### Comparing change in volume per atom, distance to the site's neighbours and density of states near the Fermi level across point defects in crystals that contain tellurium

The table below lists the change in volume per atom, distance to the site's neighbours and density of states near the Fermi level of 9 point defects in crystals that contain tellurium, and every value in it was calculated with PBE in VASP.

| crystal | crystal structure | defect | change in volume (%) | mean distance to neighbours (Å) | DOS within 0.4 eV of the Fermi level (states/eV per atom) |
|---|---|---|---|---|---|
| SbAsTe2Se | C2 | I-doped, cell of 30 atoms | 5.522 | 3.336 | 0.5 |
| Ga2In3Te3Se2 | C2/m | 16.7% Br | 2.261 | 3.186 | 0.4 |
| AgSbTe2 | R-3m | Mg-doped, cell of 28 atoms | 0.891 | 2.987 | 0.2 |
| PdPtTe2 | Pm | 12.5% Al | 0.561 | 2.727 | 0.2 |
| Be3Cd2TeS4 | R3m | As-doped, cell of 30 atoms | 0.099 | 2.244 | 0.1 |
| MnTe | NiAs type | Fe-doped, −3% biaxial strain in the (0001) plane, cell of 36 atoms | -0.567 | 2.791 | 0.4 |
| Ti4TeS3 | P-6m2 | 25% W | -1.244 | 2.458 | 0.8 |
| CrTe | rock salt | Fe-doped, cell of 32 atoms | -1.291 | 2.839 | 0.6 |
| PdSbTe | P2_13 | Co-doped, cell of 24 atoms | -2.068 | 2.605 | 0.5 |

The change in volume per atom and the distance to the site's neighbours generally go up together here: where the change in volume per atom is larger, the distance to the site's neighbours is usually larger too. The comparison of As-doped Be3Cd2TeS4 with Fe-doped CrTe goes against the trend. Although As-doped Be3Cd2TeS4 has the larger change in volume per atom of the two, 0.099 % rather than -1.291 %, its distance to the site's neighbours is smaller: 2.244 Å against 2.839 Å.